# Films that contain hafnium: band gap and electron affinity

Here are 12 films that contain hafnium. The columns show band gap and electron affinity. These are calculated values. The method is PBE, and the program is CP2K 2026.2. The structures came from an earlier relaxation. That relaxation used PBEsol.

```
crystal         crystal structure                     film  band gap (eV)  electron affinity (eV)
ZrHfSe4(100)                I-4m2                   10.5 Å           0.48                     5.4
HfTiO4(100)                Pmn2_1                    7.8 Å           3.87                     3.6
HfCdO3(11-20)                 R3c                    8.3 Å           2.27                     4.0
HfO2(001)                  rutile                    4.8 Å           2.68                     2.1
Hf2SeO3(001)                    –  10 Å, Se at the surface           2.31                     4.5
HfCdAs2O8(100)              I-4m2                    3.4 Å           2.00                     4.9
Hf3SnO8(001)                 Immm                   10.2 Å           1.81                     5.3
HfSiO4(010)                  Cmmm                   16.3 Å           1.41                     5.9
HfGeO4(100)                  Cmmm                    6.5 Å           1.63                     6.5
MgHf2O5(001)                 Cmcm                   15.5 Å           3.81                     1.6
HfSnO4(010)                P2_1/c                    4.8 Å           2.41                     5.3
HfVO4(100)                   Cmmm                    6.5 Å           0.57                     5.8
```

The electron affinity and the band gap tend to move in opposite directions. A larger electron affinity usually comes with a smaller band gap. HfGeO4(100) and ZrHfSe4(100) break this trend. HfGeO4(100) has the larger electron affinity of the two, 6.5 eV against 5.4 eV. Yet its band gap is larger: 1.63 eV against 0.48 eV.